The table below lists the ionisation energy, electron affinity and minimum direct gap of 8 sheets that contain sulfur, calculated with PBE+rVV10L in VASP. The geometries come from an earlier relaxation with PBE.

\begin{tabular}{lrrr}
\hline
crystal & ionisation energy (eV) & electron affinity (eV) & minimum direct gap (eV) \\
\hline
PtSeS & 5.912 & 4.5 & 1.6 \\
SnSeS & 6.208 & 5.3 & 1.1 \\
Bi2Te2S & 5.510 & 4.6 & 1.2 \\
ZrHf3S8 & 6.433 & 5.2 & 1.2 \\
P2Te2S & 4.571 & 3.9 & 0.8 \\
ZrTi3S8 & 5.959 & 5.7 & 0.2 \\
Zn3GeTeSe2S & 4.993 & 3.7 & 1.3 \\
Y2Te2S & 5.701 & 5.0 & 1.3 \\
\hline
\end{tabular}

At the top of the range for ionisation energy is ZrHf3S8, with 6.433 eV. At the bottom is P2Te2S, with 4.571 eV. As the ionisation energy becomes higher, the electron affinity mostly becomes larger too, with some exceptions. Compare ZrHf3S8 with ZrTi3S8: ZrHf3S8 has the higher ionisation energy (6.433 eV against 5.959 eV) but the smaller electron affinity (5.2 eV against 5.7 eV).